## Crystals of space group Pm-3m that contain oxygen: calculated lattice parameter a and density

Listed below are 10 crystals of space group Pm-3m that contain oxygen together with their lattice parameter a and density, as calculated with MACE-MPA-0+D3(BJ) in MACE 0.3.16. It should be kept in mind that the mean atomic mass follows from the formula alone and is not a computed result.

```
crystal  mean atomic mass (u)   a (Å)  density (g/cm³)
Mg3ZnO4                    25  4.2361             4.42
MgZn3O4                    36  4.2849             6.00
Mg3CdO4                    31  4.4002             4.86
Ca3ZnO4                    31  4.6795             4.04
Ca3SnO                     51  4.8086             3.81
Sr3GeO                     70  4.9878             4.70
Sr3ZnO4                    49  4.9995             5.21
Sr3SnO                     80  5.0989             4.98
K3AuO                      66  5.1679             3.97
K8SeO3                     37  6.7324             2.39
```

In this set, no crystal exceeds K8SeO3 in lattice parameter a (6.7324 Å), and none falls below Mg3ZnO4 (4.2361 Å). Crystals with a higher mean atomic mass mostly show a larger lattice parameter a too, even if a few do not follow this pattern. One exception is Sr3GeO: its mean atomic mass of 70 u is higher than that of K8SeO3 (37 u), but its lattice parameter a, 4.9878 Å, is smaller than the 6.7324 Å of K8SeO3.